Maximum gap near the Fermi level and maximum atomic spin moment for a set of point defects in crystals that contain gallium

The maximum gap near the Fermi level and maximum atomic spin moment of 9 point defects in crystals that contain gallium are listed below. They were computed with VASP, using PBEsol.

\begin{tabular}{lrrrr}
\hline
crystal & crystal structure & defect & max. gap near the Fermi level (eV) & max. spin moment of an atom (μB) \\
\hline
AlGaO3 & Cc & P-doped, cell of 40 atoms & 1.48 & 0.35 \\
Al3GaO6 & Cm & middle pair of N dopants, cell of 30 atoms & 2.31 & 0.55 \\
ScAlGaInO6 & R3 & Pb-doped, cell of 40 atoms & 1.60 & 0.21 \\
Ga3InO6 & R3 & F interstitial, cell of 41 atoms & 1.87 & 0.20 \\
ScAl2GaN4 & Pm & N vacancy (next to 1 Al, 1 Ga and 2 Sc), cell of 31 atoms & 1.34 & 0.16 \\
MgScGaSnN4 & Pm & Si-doped, cell of 32 atoms & 0.50 & 0.20 \\
Al2GaInO6 & Cm & Hg-doped, cell of 40 atoms & 1.88 & 0.22 \\
GdGa3O6 & Cm & 8.33\% N & 1.56 & 6.80 \\
GaIn3P4 & Amm2 & Ti-doped, cell of 32 atoms & 0.83 & 0.63 \\
\hline
\end{tabular}

- The maximum gap near the Fermi level is largest for Al3GaO6 (middle pair of N dopants), with 2.31 eV. It is smallest for Si-doped MgScGaSnN4, with 0.50 eV.
- The maximum atomic spin moment does not follow the maximum gap near the Fermi level in any clear way in this table.
- If only the 6 crystals that contain oxygen are counted, the mean maximum gap near the Fermi level is 1.78 eV. The other crystals give a mean of 0.89 eV.